# A table of bulk modulus and elastic constant C44 for crystals of space group P-3m1

All values in the table are calculated results: the bulk modulus and elastic constant C44 of 19 crystals of space group P-3m1, obtained with PET-OMat-S in UPET 0.3.1.

| crystal | bulk modulus (GPa) | C44 (GPa) |
|---|---|---|
| YMn2Sb2 | 48.64 | 2 |
| Nb2AlAsS4 | 87.87 | 20 |
| Cd2SnS3 | 62.70 | 28 |
| SrCaCu2Sb2 | 49.27 | 28 |
| KIrS2 | 69.02 | 28 |
| Zr2InTe3 | 40.60 | 30 |
| Al6Co3AgPt2 | 153.17 | 39 |
| NiPd5 | 162.28 | 41 |
| Ni3CuAu2Sn6 | 92.14 | 47 |
| Cr2Si | 150.35 | 53 |
| CoRu2Si6 | 163.11 | 62 |
| NbMnBi2 | 55.30 | 63 |
| Mn3In2Co6Sb | 155.31 | 65 |
| VCrAs2 | 74.54 | 131 |
| Nb2N3 | 296.15 | 147 |
| TiCrN2 | 225.50 | 155 |
| Zr2RuN3 | 262.03 | 157 |
| Hf3TiNb2N6 | 265.24 | 176 |
| MnMoP2 | 164.64 | 205 |

Looking at the elastic constant C44, the two ends are MnMoP2 (205 GPa) and YMn2Sb2 (2 GPa). When we compare the bulk modulus with the elastic constant C44, we see that a higher bulk modulus usually comes with a higher elastic constant C44. One case that goes against this is NiPd5 compared with VCrAs2. With a bulk modulus of 162.28 GPa against 74.54 GPa, NiPd5 has the higher bulk modulus, but its elastic constant C44 of 41 GPa is lower than the 131 GPa of VCrAs2. We split the table into the 4 crystals that contain nitrogen and the others. The mean elastic constant C44 is 159 GPa for the first group and 56 GPa for the second.